# Band gap, electron affinity and mean nearest-neighbour distance across a set of films that contain fluorine

We have now calculated the band gap, electron affinity and mean nearest-neighbour distance for 12 films that contain fluorine, using PBE in the unnamed code, and the results are collected in the table.

```json
[
  {"crystal": "Cs5Cl3F2(110)", "crystal structure": "–", "film": "14 Å, F at the surface", "band gap (eV)": 3.5, "electron affinity (eV)": 0.77, "mean nearest-neighbour distance (Å)": 3.308},
  {"crystal": "RbF(001)", "crystal structure": "rock salt", "film": "11.5 Å", "band gap (eV)": 4.8, "electron affinity (eV)": 0.83, "mean nearest-neighbour distance (Å)": 2.821},
  {"crystal": "BaF2(001)", "crystal structure": "Pnma", "film": "16.0 Å", "band gap (eV)": 5.9, "electron affinity (eV)": 0.95, "mean nearest-neighbour distance (Å)": 2.610},
  {"crystal": "K2MgMnF6(110)", "crystal structure": "C2/m", "film": "9.3 Å", "band gap (eV)": 2.2, "electron affinity (eV)": 1.43, "mean nearest-neighbour distance (Å)": 2.118},
  {"crystal": "SrF2(311)", "crystal structure": "fluorite", "film": "10.6 Å", "band gap (eV)": 5.4, "electron affinity (eV)": 1.56, "mean nearest-neighbour distance (Å)": 2.387},
  {"crystal": "CaClF(11-20)", "crystal structure": "P6_3/mmc", "film": "9.8 Å", "band gap (eV)": 5.0, "electron affinity (eV)": 1.61, "mean nearest-neighbour distance (Å)": 2.438},
  {"crystal": "KCaCO3F(11-20)", "crystal structure": "P-6m2", "film": "5.2 Å", "band gap (eV)": 3.8, "electron affinity (eV)": 1.73, "mean nearest-neighbour distance (Å)": 1.794},
  {"crystal": "KAlF4(100)", "crystal structure": "I-4m2", "film": "7.3 Å", "band gap (eV)": 6.4, "electron affinity (eV)": 2.68, "mean nearest-neighbour distance (Å)": 1.865},
  {"crystal": "NaFeF3(110)", "crystal structure": "Cmcm", "film": "12.1 Å", "band gap (eV)": 0.3, "electron affinity (eV)": 3.68, "mean nearest-neighbour distance (Å)": 2.073},
  {"crystal": "Cd3Br2F4(111)", "crystal structure": "–", "film": "10 Å, Br at the surface", "band gap (eV)": 2.1, "electron affinity (eV)": 5.06, "mean nearest-neighbour distance (Å)": 2.457},
  {"crystal": "Au4N3F3(100)", "crystal structure": "C2", "film": "9.0 Å", "band gap (eV)": 0.3, "electron affinity (eV)": 5.73, "mean nearest-neighbour distance (Å)": 1.984},
  {"crystal": "CoF3(10-10)", "crystal structure": "R-3c", "film": "5.9 Å", "band gap (eV)": 0.3, "electron affinity (eV)": 7.60, "mean nearest-neighbour distance (Å)": 1.810}
]
```

As a rough rule here, the larger the electron affinity, the smaller the mean nearest-neighbour distance. Cd3Br2F4(111) and K2MgMnF6(110) go against this. The electron affinity of Cd3Br2F4(111) is larger (5.06 eV versus 1.43 eV), but its mean nearest-neighbour distance, 2.457 Å, is larger than the 2.118 Å of K2MgMnF6(110). KCaCO3F(11-20) and Au4N3F3(100) break the tendency too, since Au4N3F3(100) reaches the larger electron affinity (5.73 eV against 1.73 eV) but ends up with the larger mean nearest-neighbour distance (1.984 Å against 1.794 Å). At the top end of the electron affinity column is CoF3(10-10) (7.60 eV), and at the bottom end is Cs5Cl3F2(110) (0.77 eV).